**Crystals that contain boron: minimum direct gaps**

The numbers in this table are calculated, not measured: minimum direct gaps for 15 crystals that contain boron, from PBEsol runs in GPAW 26.7.0. The structures used here were relaxed with rev-vdW-DF2 first. Mean atomic mass comes straight from the formula, not from the calculations.

```
crystal           mean atomic mass (u)  minimum direct gap (eV)
B8SbN7 (Fmm2)                     19.1                      1.3
B8PN7 (Fmm2)                      13.5                      2.2
BN (NiAs type)                    12.4                      5.1
BN (Fmm2)                         12.4                      4.4
B6PN5 (P-62m)                     13.8                      1.0
B6PN5 (R32)                       13.8                      1.8
BN (R3m)                          12.4                      4.6
ScBN2 (P3m1)                      20.9                      2.3
BN (wurtzite)                     12.4                      8.2
AlB2P3 (Cmcm)                     23.6                      0.7
In3B5N8 (Pmm2)                    31.9                      0.3
AlB3N4 (Pm)                       14.4                      3.5
BN (rock salt)                    12.4                      5.8
BN (P-6m2)                        12.4                      4.4
BN (zinc blende)                  12.4                      8.8
```

On the whole, crystals with a larger minimum direct gap have a lower mean atomic mass, though not every pair follows this. ScBN2 and B6PN5 (P-62m) don't fit this. The minimum direct gap of ScBN2 is larger (2.3 eV vs. 1.0 eV), but its mean atomic mass of 20.9 u is higher than the 13.8 u of B6PN5 (P-62m). AlB3N4 and B8PN7 are another exception: AlB3N4 has the larger minimum direct gap (3.5 eV against 2.2 eV), yet its mean atomic mass is higher than that of B8PN7 (14.4 u against 13.5 u). Of all crystals in the table, BN (zinc blende) has the largest minimum direct gap (8.8 eV) and In3B5N8 the smallest minimum direct gap (0.3 eV). Among the crystals, 4 contain phosphorus. Their mean minimum direct gap is 1.4 eV, against 4.4 eV for the remaining ones.